### Point defects in crystals that contain hafnium, with calculated gap between filled and empty levels and maximum atomic spin moment

Below are 19 point defects in crystals that contain hafnium. For each, the table gives gap between filled and empty levels and maximum atomic spin moment as calculated with PBE in GPAW. The crystal structures come from an earlier relaxation with PBEsol.

```
crystal,crystal structure,defect,gap between filled and empty levels (eV),max. spin moment of an atom (μB)
ZrHf2TiO8,P-42m,"Li interstitial, cell of 25 atoms",0.0,0.391
HfSi2GeO8,I-4,"Si vacancy (site 1 of 2), cell of 23 atoms",0.6,0.420
Zr3HfS8,P1,"F interstitial, cell of 25 atoms",0.2,0.156
ZrHfSi2O8,I-4,"Si vacancy (site 2 of 2), cell of 23 atoms",0.5,0.431
Ba2HfTiO6,Fm-3m,"Ba vacancy, cell of 39 atoms",0.0,0.001
ZrHfGe2O8,I-4m2,"Ge vacancy (site 2 of 2), cell of 35 atoms",0.0,0.501
HfSiC2,P3m1,"La-doped, cell of 48 atoms",0.3,0.204
ZrHf3O8,Pmm2,"Ta-doped, cell of 24 atoms",0.0,0.652
Li8HfO6,R-3,16.7% N,0.4,0.260
HfTiO4,P2_12_12,"Hf vacancy, cell of 23 atoms",0.0,0.395
Zr3HfO8,Amm2,12.5% N,0.6,0.265
Zr2HfGeO8,I-4,"N-doped, cell of 24 atoms",1.1,0.261
Hf3TiO8,I-42m,"La-doped, cell of 24 atoms",0.0,0.083
Ba2ZrHfO6,P4/mmm,16.7% N,0.0,0.268
Zr2HfTiO8,P-42m,"La-doped, cell of 24 atoms",0.0,0.080
HfTi3O8,P2,"Ti vacancy (site 1 of 3), cell of 23 atoms",0.1,0.420
HfSiGe2O8,Cmmm,12.5% N,0.2,0.271
ZrHfN2Cl2,–,"In-doped, sheet, cell of 24 atoms",0.5,0.224
HfWO5,Pmm2,10% N,0.0,0.310
```

Maximum atomic spin moment ranges from 0.001 μB for the Ba vacancy in Ba2HfTiO6 to 0.652 μB for Ta-doped ZrHf3O8. Sorting by gap between filled and empty levels does not put the maximum atomic spin moment in any clear order.